## Calculated basal-plane phonon-limited resistivity at 300 K, basal-plane Drude plasma energy and formation energy for crystals of space group I4/mmm

The table below lists the basal-plane phonon-limited resistivity at 300 K, basal-plane Drude plasma energy and formation energy of 8 crystals of space group I4/mmm, calculated with r2SCAN in the unnamed code.

```
crystal   basal-plane phonon-limited resistivity at 300 K (μΩ cm)  basal-plane Drude plasma energy (eV)  formation energy (eV/atom)
HfCu2Si2                                                     24.1                                 3.414                      -0.395
TiNbAl2                                                      20.8                                 4.619                      -0.445
Pt3W                                                         15.2                                 5.682                      -0.250
CuPd3                                                        12.7                                 5.442                      -0.061
Pd3Pt                                                        12.7                                 6.890                      -0.018
Nb2W                                                         10.8                                 7.962                      -0.029
Al3Ru2                                                        6.4                                 4.955                      -0.771
WMo2                                                          5.8                                 7.948                      -0.005
```

A higher formation energy mostly goes with a higher basal-plane Drude plasma energy in this table. The trend does not hold for every pair. HfCu2Si2 has the higher formation energy (-0.395 eV/atom against -0.771 eV/atom), yet its basal-plane Drude plasma energy is lower than that of Al3Ru2 (3.414 eV against 4.955 eV). The formation energy is highest for WMo2 and lowest for Al3Ru2, at -0.005 eV/atom and -0.771 eV/atom respectively. Averaged over the 3 crystals that contain tungsten, the formation energy is -0.095 eV/atom, compared with -0.338 eV/atom for the remaining crystals.